## Data for crystals of two elements: volume per atom and Drude plasma energy

I used SIESTA 5.4.2 with WC to calculate the volume per atom and Drude plasma energy of 9 crystals of two elements. The table collects the results. The column with the mean atomic mass is taken from the formula, not from the calculations.

| crystal | volume per atom (Å³) | mean atomic mass (u) | Drude plasma energy (eV) |
|---|---|---|---|
| CaSi (Cmcm) | 23.110 | 34 | 3.08 |
| CaSn (Cmcm) | 29.561 | 79 | 3.17 |
| SrSi2 (CdI2 type) | 23.093 | 48 | 3.30 |
| Na2Li (P-3m1) | 31.680 | 18 | 5.88 |
| InSe (rock salt) | 25.262 | 97 | 6.53 |
| LiAg (I4_1/amd) | 15.648 | 57 | 6.88 |
| LiPt (WC type) | 13.577 | 101 | 6.90 |
| CuPt (WC type) | 13.550 | 129 | 7.03 |
| AlAg (P4/mmm) | 16.330 | 67 | 8.38 |

The Drude plasma energy and the volume per atom tend to move in opposite directions, with some exceptions. I note Na2Li and CaSi as one departure from the rule. The Drude plasma energy of Na2Li (5.88 eV) is higher than that of CaSi (3.08 eV), and still its volume per atom, 31.680 Å³, is larger than 23.110 Å³. Of the crystals listed, AlAg has the highest Drude plasma energy (8.38 eV) and CaSi the lowest Drude plasma energy (3.08 eV).